This entry gives band gaps for 6 crystals of two elements. The values come from r2SCAN+D4 calculations in VASP. Relaxation of the structures was done earlier, with PBE+D3(BJ). The mean atomic mass is given for reference. It follows directly from the formula.

| crystal | structure | mean atomic mass (u) | band gap (eV) |
|---|---|---|---|
| Ga3Au | P6_3/mmc | 101.5 | 0.00 |
| Sb2S3 | Pnma | 67.9 | 1.35 |
| As2Se3 | C2/m | 77.4 | 0.59 |
| KI3 | I4/mmm | 104.9 | 0.00 |
| As2Se3 | Pnma | 77.4 | 0.73 |
| HgS | zinc blende | 116.3 | 0.00 |

There is a tendency here. Crystals with a larger band gap usually have a lower mean atomic mass.